In the table, calculated values of the Poisson's ratio, volume per atom, transverse speed of sound and Young's modulus are given for 16 crystals of space group C2/m. The calculations were performed with MACE 0.3.16 at the MACE-MPA-0 level.

```
crystal	Poisson's ratio	volume per atom (Å³)	transverse speed of sound (km/s)	Young's modulus (GPa)
Fe3Pd	0.3753	13.036	2.03	99.03
Pt2W3Si4	0.3572	14.401	2.44	217.32
Y2InCu3O6	0.3639	15.463	2.54	91.37
Mg6ZnCdSe8	0.2568	21.055	2.77	91.03
Ca2CdC3N6	0.3599	14.562	2.80	63.40
Ta2NbAlCo8	0.3349	12.411	2.84	228.78
ZnGeO3	0.3467	11.027	2.89	125.41
MgHf4Al6Au	0.2456	17.868	3.11	204.89
Hf3NbO8	0.3215	12.657	3.19	222.80
MnFeNi2	0.2545	11.440	3.20	212.25
Fe3Ni8Rh	0.2955	11.534	3.34	257.00
Fe3CoNi8	0.2890	11.181	3.43	260.71
Zr4Nb2N3	0.3142	15.187	3.45	225.29
HfTa2Mo2C5	0.2614	11.178	4.00	475.83
YSc5N6	0.1719	12.118	5.74	354.46
Mg2FeB6	0.2388	8.813	5.79	294.65
```

The transverse speed of sound and the Poisson's ratio are found to change in opposite directions in most cases. A departure from this tendency is seen for Hf3NbO8 and Mg6ZnCdSe8. Although the transverse speed of sound of Hf3NbO8 (3.19 km/s) is higher than that of Mg6ZnCdSe8 (2.77 km/s), its Poisson's ratio is higher, at 0.3215 against 0.2568. The extremes of the Poisson's ratio are given by Fe3Pd with 0.3753 at the upper end and by YSc5N6 with 0.1719 at the lower end. A pair with closely matching transverse speeds of sound is formed by Mg6ZnCdSe8 (2.77 km/s) and Ca2CdC3N6 (2.80 km/s). Their Poisson's ratios are nevertheless clearly apart, at 0.2568 and 0.3599.